# A table of band gap and net spin moment per atom for sheets that contain sulfur

For 10 sheets that contain sulfur the table gives band gap and net spin moment per atom, each value calculated at the LDA level with CP2K. All crystal structures had been relaxed with rev-vdW-DF2 before these calculations were run.

| crystal | form | band gap (eV) | net moment per atom (μB) |
|---|---|---|---|
| MnSnP2S6 | single layer | 1.2 | 0.500 |
| MnBi2S4 | 2 layers | 0.7 | 0.714 |
| CrPS4 | 2 layers | 0.5 | 0.500 |
| CrSBr | 2 layers | 0.1 | 1.000 |
| MnCrP2S6 | 2 layers | 0.0 | 0.702 |
| MnBi2Te2S2 | 2 layers | 0.0 | 0.714 |
| TiMnS2Br2 | single layer | 0.0 | 0.800 |
| CrBiS2Br2 | 2 layers | 0.0 | 0.500 |
| MnPS3 | single layer | 0.0 | 1.000 |
| CrCoS2Br2 | single layer | 0.0 | 0.000 |

As far as this table goes, the band gap and the net spin moment per atom have no clear connection.